## Calculated volume per atom, bulk modulus and shear modulus of crystals of four elements

Using MACE at the MACE-MPA-0 level, we obtain the volume per atom, bulk modulus and shear modulus of 18 crystals of four elements, listed in the table.

<table>
<tr><th>crystal</th><th>volume per atom (Å³)</th><th>bulk modulus (GPa)</th><th>shear modulus (GPa)</th></tr>
<tr><td>WMoSi2C4 (P3m1)</td><td>11.561</td><td>176.4</td><td>92.1</td></tr>
<tr><td>TiNb2MoC2 (Cm)</td><td>13.278</td><td>216.8</td><td>62.1</td></tr>
<tr><td>Sc2AlGa3P6 (P31m)</td><td>22.760</td><td>70.1</td><td>25.0</td></tr>
<tr><td>Al2Ga2Sb3As (Pm)</td><td>28.334</td><td>53.0</td><td>26.7</td></tr>
<tr><td>Li4Zn4As3P (P-43m)</td><td>17.331</td><td>63.2</td><td>35.7</td></tr>
<tr><td>Al2GaInS6 (Cm)</td><td>20.727</td><td>64.6</td><td>28.4</td></tr>
<tr><td>YAl4GaN6 (C2)</td><td>9.802</td><td>207.9</td><td>87.0</td></tr>
<tr><td>Ba2TiMnO6 (P4/mmm)</td><td>12.902</td><td>149.6</td><td>93.7</td></tr>
<tr><td>CoPt5Si5Ge (Pm)</td><td>14.258</td><td>190.8</td><td>62.1</td></tr>
<tr><td>Ti2TaNbMo4 (P2_1/m)</td><td>16.428</td><td>212.6</td><td>65.1</td></tr>
<tr><td>MgZn8CuO10 (C222)</td><td>12.396</td><td>123.3</td><td>36.8</td></tr>
<tr><td>LaFePS (P4/nmm)</td><td>17.936</td><td>114.2</td><td>40.2</td></tr>
<tr><td>BaSn2PbO6 (Amm2)</td><td>14.494</td><td>115.6</td><td>67.2</td></tr>
<tr><td>K2Ca2SbAs (P4mm)</td><td>35.540</td><td>24.6</td><td>12.4</td></tr>
<tr><td>TaNbRu2O8 (Immm)</td><td>11.654</td><td>201.5</td><td>60.9</td></tr>
<tr><td>Ta2VMoC2 (P3m1)</td><td>12.826</td><td>282.8</td><td>117.4</td></tr>
<tr><td>La3Rh3Sn2Sb (Amm2)</td><td>23.282</td><td>91.4</td><td>35.8</td></tr>
<tr><td>Ca4AsPO (P4/mmm)</td><td>22.755</td><td>57.5</td><td>38.2</td></tr>
</table>

K2Ca2SbAs has the largest volume per atom in the table (35.540 Å³), and YAl4GaN6 has the smallest volume per atom (9.802 Å³). Crystals with a higher bulk modulus mostly have a smaller volume per atom.

A comparison of Ti2TaNbMo4 and MgZn8CuO10 runs against this tendency. Ti2TaNbMo4 has the higher bulk modulus of the two (212.6 GPa against 123.3 GPa), while its volume per atom (16.428 Å³) is larger than that of MgZn8CuO10 (12.396 Å³). For the 3 crystals that contain antimony, the mean volume per atom is 29.052 Å³, compared with 15.407 Å³ for the rest.